The entropy at 298 K, maximum zone-centre phonon frequency without LO shift and basal-plane thermal expansion coefficient at 300 K of crystals of space group I4/mmm that contain aluminium

Using VASP at the PBEsol level, we obtain the entropy at 298 K, maximum zone-centre phonon frequency without LO shift and basal-plane thermal expansion coefficient at 300 K for 6 crystals of space group I4/mmm that contain aluminium. The table below summarizes them.

<table>
<tr><th>crystal</th><th>entropy at 298 K (J/(K·mol of atoms))</th><th>max. phonon at Γ, no LO shift (cm⁻¹)</th><th>basal-plane thermal expansion coefficient at 300 K (×10⁻⁶/K)</th></tr>
<tr><td>TaAl3</td><td>24</td><td>361</td><td>8</td></tr>
<tr><td>VAl3</td><td>21</td><td>392</td><td>10</td></tr>
<tr><td>Sc2AlN3</td><td>15</td><td>710</td><td>14</td></tr>
<tr><td>Sc3AlN4</td><td>16</td><td>596</td><td>15</td></tr>
<tr><td>Al3Cu</td><td>31</td><td>342</td><td>21</td></tr>
<tr><td>Al3Ag</td><td>35</td><td>290</td><td>23</td></tr>
</table>

In this table the sequence of crystals by maximum zone-centre phonon frequency without LO shift reverses their sequence by entropy at 298 K at every position. Sc2AlN3 shows the highest maximum zone-centre phonon frequency without LO shift in the table (710 cm⁻¹), while Al3Ag shows the lowest (290 cm⁻¹).